Each of the 6 crystals of space group R-3 in the table has its effective hole mass and refractive index listed, as calculated with PBEsol in Quantum ESPRESSO 7.5.

```
crystal,hole mass (mₑ),long-wavelength refractive index
ZnCdC2O6,1.68,1.86
Li8PtO6,2.46,1.99
Li3AlH6,1.00,2.00
Ba2LaTaO6,1.47,2.17
Sr2TaBiO6,0.48,2.34
TiZnO3,1.40,2.42
```

For the refractive index, the two ends of the table are ZnCdC2O6 at 1.86 and TiZnO3 at 2.42. There is a tendency for the effective hole mass to be smaller in crystals whose refractive index is higher. Compare Li8PtO6 with ZnCdC2O6. With 1.99, Li8PtO6 has a higher refractive index than ZnCdC2O6 (1.86), and still its effective hole mass of 2.46 mₑ is larger than that of ZnCdC2O6, which is 1.68 mₑ. Compare Li8PtO6 and Li3AlH6. Their refractive indices are nearly equal (1.99 against 2.00), yet the effective hole mass of Li8PtO6 is 2.46 mₑ and that of Li3AlH6 is 1.00 mₑ.

Not all of the crystals listed here are necessarily possible to make, and calculations of this kind cannot tell. Some exist only on paper.